Here we have calculated the maximum zone-centre phonon frequency without LO shift, transverse speed of sound and formation energy for 14 crystals that contain niobium, using PET-MAD-S 1.6 as the method and UPET 0.3.1 as the program, and collected the results in a table. The mean atomic mass is listed only for comparison, since it can be found from the formula without any calculation.

```
crystal	max. phonon at Γ, no LO shift (cm⁻¹)	transverse speed of sound (km/s)	mean atomic mass (u)	formation energy (eV/atom)
NbCu (Cmcm)	261	2.216	78.2	0.0655
NbMo5 (P2/m)	221	3.028	95.4	-0.0292
NbCu2Ir (P4/mmm)	221	1.937	103.1	-0.0622
TaNb2Si3C6 (P3m1)	858	4.400	43.6	-0.1258
TaNbBiAs (Cm)	266	2.614	139.4	-0.1554
Ta4NbC5 (P-6m2)	578	2.823	87.7	-0.3021
Ti2TaNbSi4 (Pmm2)	429	3.185	60.2	-0.4097
Ti3NbSi4 (Pmmm)	404	3.373	43.6	-0.4807
TiNb2Si6 (C222)	383	5.134	44.7	-0.5351
TaNb2CN2 (P-6m2)	725	4.403	67.8	-1.0853
TiNb2CN2 (Imm2)	628	4.387	45.6	-1.2614
TiTaNb2N4 (R3m)	577	3.336	58.8	-1.3330
HfTiNbN3 (I4mm)	584	3.715	60.2	-1.7001
Ti3NbN4 (P4/mmm)	553	4.570	36.6	-1.7740
```

There is a clear inverse trend between the mean atomic mass and the transverse speed of sound. On the whole, the crystals with a higher mean atomic mass show a lower transverse speed of sound. We should not expect the rule to hold for every pair. For TaNb2CN2 and Ti3NbSi4, the mean atomic mass values are 67.8 u and 43.6 u, so TaNb2CN2 has the higher one, but the transverse speed of sound values are 4.403 km/s and 3.373 km/s, and the transverse speed of sound of TaNb2CN2 is higher.